## Results for point defects in crystals that contain oxygen: maximum gap near the Fermi level and maximum atomic spin moment

Below are the maximum gap near the Fermi level and maximum atomic spin moment of 10 point defects in crystals that contain oxygen, all calculated with r2SCAN in the unnamed code.

<table>
<tr><th>crystal</th><th>crystal structure</th><th>defect</th><th>max. gap near the Fermi level (eV)</th><th>max. spin moment of an atom (μB)</th></tr>
<tr><td>MoO2</td><td>fluorite</td><td>F-doped, cell of 48 atoms</td><td>1.187</td><td>1.40</td></tr>
<tr><td>WO3</td><td>P4/nmm</td><td>Lu-doped, cell of 32 atoms</td><td>1.478</td><td>1.17</td></tr>
<tr><td>ScNbO4</td><td>P2/c</td><td>Ge-doped, cell of 48 atoms</td><td>3.579</td><td>0.33</td></tr>
<tr><td>Ga3InO6</td><td>Cm</td><td>P-doped, cell of 30 atoms</td><td>1.375</td><td>0.36</td></tr>
<tr><td>Lu2O3</td><td>Ia-3</td><td>Lu vacancy (site 2 of 2), cell of 39 atoms</td><td>4.366</td><td>0.20</td></tr>
<tr><td>Y2O3</td><td>C2/m</td><td>Si-doped, cell of 45 atoms</td><td>1.693</td><td>0.80</td></tr>
<tr><td>CaO</td><td>rock salt</td><td>As-doped, cell of 32 atoms</td><td>2.713</td><td>0.47</td></tr>
<tr><td>MgZn2O3</td><td>P6_3mc</td><td>Zn vacancy (site 1 of 2), cell of 47 atoms</td><td>1.741</td><td>0.43</td></tr>
<tr><td>In2O3</td><td>R-3c</td><td>Fe-doped, cell of 40 atoms</td><td>1.362</td><td>4.04</td></tr>
<tr><td>GeSn3O8</td><td>Cmmm</td><td>Sn vacancy (site 1 of 2), cell of 47 atoms</td><td>1.652</td><td>0.51</td></tr>
</table>

In terms of maximum gap near the Fermi level, the range runs from 1.187 eV for F-doped MoO2 up to 4.366 eV for the Lu vacancy in Lu2O3. On the whole, the maximum atomic spin moment falls as the maximum gap near the Fermi level rises in this table.

Si-doped Y2O3 doesn't follow this. Its maximum gap near the Fermi level is larger than that of P-doped Ga3InO6 (1.693 eV against 1.375 eV), yet its maximum atomic spin moment, 0.80 μB, is larger than the 0.36 μB of P-doped Ga3InO6. Take P-doped Ga3InO6 and Fe-doped In2O3. Their maximum gap near the Fermi level is almost equal (1.375 eV against 1.362 eV), while their maximum atomic spin moment differs clearly (0.36 μB against 4.04 μB).